The table lists the volume per atom and density of 10 crystals that contain iridium, calculated with PBE in the unnamed plane-wave code. Mean atomic masses are given for reference and follow from the formulae.

| crystal | structure | volume per atom (Å³) | density (g/cm³) | mean atomic mass (u) |
|---|---|---|---|---|
| Ir4W | P4/mmm | 17.53 | 18.0 | 190.54 |
| Ir4Ru | I4/m | 14.34 | 20.1 | 173.99 |
| Ir3Sn | P-4m2 | 17.68 | 16.3 | 173.84 |
| Ir3Ru2 | P-3m1 | 14.27 | 18.1 | 155.76 |
| FeIr2 | fluorite | 15.19 | 16.0 | 146.76 |
| Rh3Ir2 | P-3m1 | 14.33 | 16.1 | 138.63 |
| IrS | P4/mmm | 14.15 | 13.2 | 112.14 |
| IrRuSi3 | P3m1 | 15.52 | 8.1 | 75.51 |
| MnIr3O6 | Fm-3m | 11.29 | 10.7 | 72.76 |
| IrB6 | P6/mmm | 8.83 | 6.9 | 36.73 |

The volume per atom of Ir3Sn is the largest in the table, at 17.68 Å³, and that of IrB6 the smallest, at 8.83 Å³. As a tendency, a larger volume per atom goes with a higher mean atomic mass. IrRuSi3 and Ir3Ru2 run against this: IrRuSi3 has the larger volume per atom (15.52 Å³ against 14.27 Å³), yet its mean atomic mass is lower, 75.51 u against 155.76 u. Ir4Ru and IrS have nearly the same volume per atom (14.34 Å³ and 14.15 Å³) but clearly different mean atomic mass: 173.99 u against 112.14 u.